Minimum direct gap, density and volume per atom in crystals that contain oxygen

I calculated the minimum direct gap, density and volume per atom of 10 crystals that contain oxygen with OFR2 in VASP, and the table below lists the results.

```
crystal            minimum direct gap (eV)  density (g/cm³)  volume per atom (Å³)
Al2O3 (R-3c)                         6.266              4.0                 8.541
AlAgO2 (P6_3/mmc)                    2.689              6.3                10.961
TeO3 (R-3c)                          1.482              6.3                11.562
MgZn2O3 (P3m1)                       1.178              4.8                11.797
TaNbIn2O8 (P2)                       3.616              7.2                12.084
Y2TaNbO8 (P2)                        3.856              6.6                12.086
Rb2KNb3O9 (P3m1)                     2.651              5.3                13.288
ZrSO (P4/nmm)                        0.916              5.7                13.557
ZrSeO (P4/nmm)                       0.741              7.0                14.736
ZrTeO (P4/nmm)                       0.986              6.6                19.825
```

Where the minimum direct gap is larger, the volume per atom tends to be smaller, with some exceptions. An exception I find is Y2TaNbO8, whose minimum direct gap (3.856 eV) is larger than that of TeO3 (1.482 eV) while its volume per atom (12.086 Å³) is larger than that of TeO3 (11.562 Å³).

Of all entries, ZrTeO comes out with the largest volume per atom (19.825 Å³), while Al2O3 has the smallest (8.541 Å³). The series ZrSO 13.557 Å³, ZrSeO 14.736 Å³, ZrTeO 19.825 Å³ shows the volume per atom rising with each heavier element of the group. Mean volume per atom: 16.039 Å³ over the 3 crystals that contain zirconium, 11.474 Å³ over the rest.